# Crystals of three elements: Fermi velocity and density of states near the Fermi level

For 13 crystals of three elements, the Fermi velocity and density of states near the Fermi level were calculated at the r2SCAN+rVV10 level using VASP. The results are collected in the following table. The geometries used here come from an earlier relaxation with PBEsol. The mean atomic mass column is derived from the formula of each crystal, not calculated.

| crystal | mean Fermi velocity (×10⁵ m/s) | mean atomic mass (u) | DOS within 0.2 eV of the Fermi level (states/eV per atom) |
|---|---|---|---|
| MnAlFe2 (Heusler) | 1.9 | 48.40 | 1.110 |
| Ni2BrN (P3m1) | 2.4 | 52.82 | 0.931 |
| HfMoC2 (R-3m) | 5.5 | 74.62 | 0.291 |
| CoNiPd2 (Pmm2) | 3.8 | 82.62 | 0.790 |
| LiGa2Ir (Heusler) | 8.7 | 84.65 | 0.352 |
| ScGaSb2 (R-3m) | 6.4 | 89.55 | 0.548 |
| Fe2NiPt (Pmmm) | 4.8 | 91.37 | 0.580 |
| MnFeTe2 (P-3m1) | 4.6 | 91.50 | 0.319 |
| ZnCoTe2 (R3m) | 3.3 | 94.88 | 0.463 |
| Ga2IrRu (Heusler) | 8.9 | 108.18 | 0.264 |
| NiPtRu2 (P4/mmm) | 3.2 | 113.98 | 1.558 |
| CoNiPt2 (Cm) | 3.4 | 126.95 | 0.906 |
| TbInAu2 (Heusler) | 6.6 | 166.92 | 0.536 |

A higher Fermi velocity mostly goes with a lower density of states near the Fermi level in this table. Compare ScGaSb2 and MnFeTe2: the Fermi velocity is 6.4 ×10⁵ m/s for ScGaSb2 and 4.6 ×10⁵ m/s for MnFeTe2, so ScGaSb2 has the higher Fermi velocity. Its density of states near the Fermi level, however, is higher: 0.548 states/eV per atom against 0.319 states/eV per atom.

Split the table into the 5 crystals that contain nickel and the rest. The mean density of states near the Fermi level is 0.953 states/eV per atom for the first group and 0.485 states/eV per atom for the second. The density of states near the Fermi level is highest for NiPtRu2 and lowest for Ga2IrRu, at 1.558 states/eV per atom and 0.264 states/eV per atom respectively.